**Crystals of space group P4/mmm: mean nearest-neighbour distance, elastic constant C44, elastic constant C13 and elastic constant C33**

The table below lists mean nearest-neighbour distance, elastic constant C44, elastic constant C13 and elastic constant C33 for 8 crystals of space group P4/mmm. All values were calculated at the r2SCAN level with the unnamed plane-wave code.

\begin{tabular}{lrrrr}
\hline
crystal & mean nearest-neighbour distance (Å) & C44 (GPa) & C13 (GPa) & C33 (GPa) \\
\hline
LaYAl2O6 & 2.0192 & 164 & 132.3 & 380 \\
CaHf2PbO6 & 2.2207 & 65 & 84.0 & 362 \\
FeSi2 & 2.3396 & 138 & 102.5 & 500 \\
GaAlAs2 & 2.6456 & 14 & 52.0 & 148 \\
Al5AgWMo & 2.7247 & 101 & 77.7 & 298 \\
AgPt & 2.7664 & 53 & 139.7 & 208 \\
NbAl & 2.8269 & 113 & 111.5 & 217 \\
BaSrPCl & 3.1512 & 16 & 9.6 & 111 \\
\hline
\end{tabular}

Of the crystals listed, BaSrPCl has the largest mean nearest-neighbour distance, at 3.1512 Å, and LaYAl2O6 the smallest, at 2.0192 Å. A larger mean nearest-neighbour distance mostly goes with a lower elastic constant C33 in this set. A counterexample is NbAl against GaAlAs2: its mean nearest-neighbour distance is larger (2.8269 Å against 2.6456 Å), but its elastic constant C33 of 217 GPa is higher than the 148 GPa of GaAlAs2.

Not all of these crystals are known to be obtainable, and calculations of this kind cannot settle this. Some exist only on paper.